Below are 14 films with (10-10) faces. The columns give their band gap, electron affinity and ionisation energy. These values come from r2SCAN calculations in VASP. Before these calculations, the structures had been relaxed with PBE.

| crystal | crystal structure | film | band gap (eV) | electron affinity (eV) | ionisation energy (eV) |
|---|---|---|---|---|---|
| HfTa2O6(10-10) | P-3m1 | 6.3 Å | 0.193 | 4.80 | 4.989 |
| AlP(10-10) | wurtzite | 6.7 Å | 2.159 | 3.85 | 6.011 |
| Li3Al2GaO6(10-10) | P31m | 4.6 Å | 2.777 | 3.51 | 6.287 |
| Rb2SnF6(10-10) | P-3m1 | 10.7 Å | 6.221 | 1.69 | 7.907 |
| InAs(10-10) | wurtzite | 15.1 Å | 0.621 | 4.49 | 5.108 |
| MgS(10-10) | P6_3mc | 10.5 Å | 0.760 | 3.72 | 4.476 |
| K2PtF6(10-10) | P-3m1 | 10.2 Å | 2.973 | 3.34 | 6.315 |
| K2Si2Pb2O7(10-10) | P-3 | 14.9 Å | 3.491 | 1.43 | 4.916 |
| CdS(10-10) | wurtzite | 10.9 Å | 1.823 | 4.38 | 6.207 |
| BP(10-10) | wurtzite | 13.9 Å | 0.689 | 4.42 | 5.112 |
| CdSe(10-10) | wurtzite | 15.2 Å | 1.385 | 4.61 | 5.991 |
| AlN(10-10) | wurtzite | 13.6 Å | 3.134 | 2.72 | 5.852 |
| MgTe(10-10) | wurtzite | 8.0 Å | 3.038 | 3.08 | 6.119 |
| Si5PbC6(10-10) | P31m | 14.4 Å | 1.809 | 4.27 | 6.080 |

The electron affinity ranges from 1.43 eV to 4.80 eV. The low end is K2Si2Pb2O7(10-10). The high end is HfTa2O6(10-10). Crystals with a larger electron affinity mostly have a smaller band gap. This is a tendency, not a strict rule. An exception: CdS(10-10) has an electron affinity of 4.38 eV, above the 3.72 eV of MgS(10-10). Its band gap, 1.823 eV, is larger than the 0.760 eV of MgS(10-10). Another exception follows from CdSe(10-10) and BP(10-10). For CdSe(10-10), the electron affinity is 4.61 eV. For BP(10-10), it is 4.42 eV. So CdSe(10-10) has the larger electron affinity. The band gap of CdSe(10-10), however, is larger: 1.385 eV against 0.689 eV.